### Exercise on crystals that contain carbon: density of states near the Fermi level and Fermi velocity

Using FLEUR at the LDA level, we computed the density of states near the Fermi level and Fermi velocity of 8 crystals that contain carbon. The table collects these results. Each crystal structure was first relaxed with PBEsol, and the calculations started from these geometries. No calculation is behind the mean atomic mass. The formula of each crystal determines it.

<table>
<tr><th>crystal</th><th>structure</th><th>DOS within 0.2 eV of the Fermi level (states/eV per atom)</th><th>mean Fermi velocity (×10⁵ m/s)</th><th>mean atomic mass (u)</th></tr>
<tr><td>GeSnPbC</td><td>R3m</td><td>0.4</td><td>7.837</td><td>102.64</td></tr>
<tr><td>TaC</td><td>zinc blende</td><td>0.4</td><td>6.789</td><td>96.48</td></tr>
<tr><td>HfMoC</td><td>R3m</td><td>0.6</td><td>3.301</td><td>95.48</td></tr>
<tr><td>TaMoC2</td><td>P-3m1</td><td>0.6</td><td>3.908</td><td>75.23</td></tr>
<tr><td>TaNbC2</td><td>P-3m1</td><td>0.5</td><td>4.183</td><td>74.47</td></tr>
<tr><td>ZrTaC2</td><td>P4/mmm</td><td>0.3</td><td>7.350</td><td>74.05</td></tr>
<tr><td>ZrNbC2</td><td>P4/mmm</td><td>0.3</td><td>6.663</td><td>52.04</td></tr>
<tr><td>TiVC2</td><td>P4/mmm</td><td>0.4</td><td>4.320</td><td>30.71</td></tr>
</table>

- The Fermi velocity ranges from 3.301 ×10⁵ m/s for HfMoC to 7.837 ×10⁵ m/s for GeSnPbC.
- In most cases, the crystal with the higher density of states near the Fermi level has the lower Fermi velocity.
- The tendency does not hold for GeSnPbC and ZrNbC2. The density of states near the Fermi level of GeSnPbC is higher, 0.4 states/eV per atom against 0.3 states/eV per atom, but its Fermi velocity, 7.837 ×10⁵ m/s, is higher than that of ZrNbC2, 6.663 ×10⁵ m/s.